Calculated band gaps for crystals that contain mercury

The following table covers 11 crystals that contain mercury. It shows their calculated band gaps, obtained with LDA (VWN) in FLEUR. The crystal structures were relaxed beforehand with r2SCAN+D3(BJ), a different method from the one used for these values. Unlike the other columns, the mean atomic mass was not computed. It is simply read off from the formula.

| crystal | structure | band gap (eV) | mean atomic mass (u) |
|---|---|---|---|
| HgF | I4/mmm | 1.23 | 109.8 |
| HgSe | P3_221 | 0.79 | 139.8 |
| HgCl | I4/mmm | 2.20 | 118.0 |
| HgO | Pnma | 1.07 | 108.3 |
| HgI2 | P4_2/nmc | 0.95 | 151.5 |
| Hg2ICl | I4mm | 1.60 | 140.9 |
| HgBr2 | P4_2/nmc | 1.10 | 120.1 |
| HgBr | I4/mmm | 1.71 | 140.2 |
| Hg3Bi2S2Cl8 | C2/m | 2.83 | 91.2 |
| HgI | I4/mmm | 1.32 | 163.7 |
| HgO | P3_221 | 1.32 | 108.3 |

Hg3Bi2S2Cl8 has the largest band gap in the table, 2.83 eV. At the other end, HgSe has the smallest band gap, 0.79 eV. Put the band gap column next to the mean atomic mass column and no pattern appears. In this set there is no clear link between them. Averaged over the 3 crystals that contain chlorine, the band gap is 2.21 eV. Averaged over all other crystals, it is 1.19 eV.